This table gives calculated values of the minimum direct gaps for 11 crystals that contain nitrogen. The calculations were carried out with HSE06 in the unnamed code. The atomic positions and cell shapes were optimized in advance with another method, r2SCAN+rVV10. Unlike the other columns, the mean atomic mass is not calculated but is fixed by the chemical formula.

\begin{tabular}{lrrr}
\hline
crystal & structure & minimum direct gap (eV) & mean atomic mass (u) \\
\hline
In2IN & P-6m2 & 0.8 & 92.6 \\
Ga2BrN & P-6m2 & 1.4 & 58.3 \\
GaB2PN2 & Amm2 & 1.7 & 25.1 \\
AlBN2 & P-3m1 & 3.4 & 16.5 \\
PdN2O6 & P2\_1/c & 3.5 & 25.6 \\
AgCNO & Cm & 3.7 & 37.5 \\
BN & P-6m2 & 5.9 & 12.4 \\
BN & Fmm2 & 5.9 & 12.4 \\
BN & P6\_3/mmc & 6.0 & 12.4 \\
NaCNO & Cm & 6.2 & 16.3 \\
BN & zinc blende & 10.6 & 12.4 \\
\hline
\end{tabular}

In this set, BN (zinc blende) stands at the top in minimum direct gap, with 10.6 eV, and In2IN at the bottom, with 0.8 eV. The mean atomic mass and the minimum direct gap tend to move in opposite directions: most crystals with a higher mean atomic mass have a smaller minimum direct gap. A case that does not fit is that of NaCNO and BN (P-6m2). The mean atomic mass is 16.3 u for NaCNO and 12.4 u for BN (P-6m2), and the minimum direct gap is 6.2 eV and 5.9 eV, so the crystal with the higher mean atomic mass here has the larger minimum direct gap. The 6 crystals that contain boron have a mean minimum direct gap of 5.6 eV, compared with 3.1 eV for the others.